The table lists the elastic constant C33, c-axis thermal expansion coefficient at 300 K and lattice parameter c of 10 crystals of the WC type, calculated with PET-OMAD-S in UPET.

```
crystal,C33 (GPa),c-axis thermal expansion coefficient at 300 K (×10⁻⁶/K),c (Å)
VN,818,7.61,2.621
NbN,679,3.71,2.859
TaN,703,4.37,2.869
TiS,339,7.76,3.184
LiPd,146,9.50,4.142
LiPt,178,9.13,4.204
CuIr,383,13.82,4.252
CuRu,356,14.92,4.305
IrRu,652,8.76,4.312
CdPt,281,14.61,4.511
```

The largest c-axis thermal expansion coefficient at 300 K in the table belongs to CuRu, at 14.92 ×10⁻⁶/K, and the smallest to NbN, at 3.71 ×10⁻⁶/K. The c-axis thermal expansion coefficient at 300 K and the lattice parameter c tend to rise together across the table. An exception appears when LiPd is compared with IrRu. With a c-axis thermal expansion coefficient at 300 K of 9.50 ×10⁻⁶/K against 8.76 ×10⁻⁶/K, LiPd has the larger c-axis thermal expansion coefficient at 300 K, while its lattice parameter c (4.142 Å) is smaller than that of IrRu (4.312 Å). For the 3 crystals that contain nitrogen, the mean c-axis thermal expansion coefficient at 300 K is 5.23 ×10⁻⁶/K, against 11.21 ×10⁻⁶/K for the rest. Moving one element down its group gives no consistent change in the c-axis thermal expansion coefficient at 300 K: VN 7.61 ×10⁻⁶/K, NbN 3.71 ×10⁻⁶/K, TaN 4.37 ×10⁻⁶/K.